Let's start with the table. It holds the formation energy, band gap, effective electron mass and lattice parameter a of 9 crystals of space group I-4, all computed with SCAN in VASP.

```
crystal     formation energy (eV/atom)  band gap (eV)  electron mass (mₑ)  a (Å)
GaInHgTe4                      -0.3184           0.67                0.08   6.10
MgCdGe2As4                     -0.2278           0.58                0.05   5.95
AlPSe4                         -0.4640           1.73                0.64   5.89
Sc2CdS4                        -1.5578           2.69                1.38   5.68
Al2CdS4                        -1.1767           3.36                0.29   5.58
AlPS4                          -0.7236           2.81                0.84   5.58
ZrHf2TiO8                      -3.7395           3.77                2.86   5.00
ZrHfTiGeO8                     -3.2550           3.59                2.49   4.91
Sc2AlGaN4                      -1.4488           3.16                1.82   4.70
```

The lattice parameter a is largest for GaInHgTe4 (6.10 Å) and smallest for Sc2AlGaN4 (4.70 Å). In general, a larger band gap comes with a smaller lattice parameter a in this table, with some exceptions. ZrHf2TiO8 and Sc2AlGaN4 go against the trend. ZrHf2TiO8 has the larger band gap of the two (3.77 eV versus 3.16 eV), but its lattice parameter a of 5.00 Å is larger than the 4.70 Å we get for Sc2AlGaN4.